**Net spin moment per atom, degree of spin polarisation near the Fermi level and density of states near the Fermi level for crystals of space group C2/m**

VASP 6.6.1 calculations with LAK gave the net spin moment per atom, degree of spin polarisation near the Fermi level and density of states near the Fermi level of the 6 crystals of space group C2/m tabulated below. Geometries come from a prior relaxation with PBEsol. The mean atomic mass is taken from the formula, not from any calculation.

| crystal | net moment per atom (μB) | mean atomic mass (u) | degree of spin polarisation (%) | DOS within 0.2 eV of the Fermi level (states/eV per atom) |
|---|---|---|---|---|
| Fe2PdPt | 1.7 | 103.3 | 64.9 | 0.697 |
| FePd3 | 1.0 | 93.8 | 68.2 | 0.692 |
| V2TeSe | 0.9 | 77.1 | 25.5 | 0.304 |
| Fe3Se4 | 0.7 | 69.1 | 7.0 | 0.440 |
| CoCu | 0.9 | 61.2 | 51.7 | 0.560 |
| FeNi3 | 1.3 | 58.0 | 69.4 | 0.824 |

Density of states near the Fermi level and degree of spin polarisation near the Fermi level tend to rise together: a higher density of states near the Fermi level mostly means a higher degree of spin polarisation near the Fermi level. Fe2PdPt and FePd3 run against the tendency. Fe2PdPt has the higher density of states near the Fermi level, 0.697 states/eV per atom against 0.692 states/eV per atom, yet the lower degree of spin polarisation near the Fermi level, 64.9 % against 68.2 %.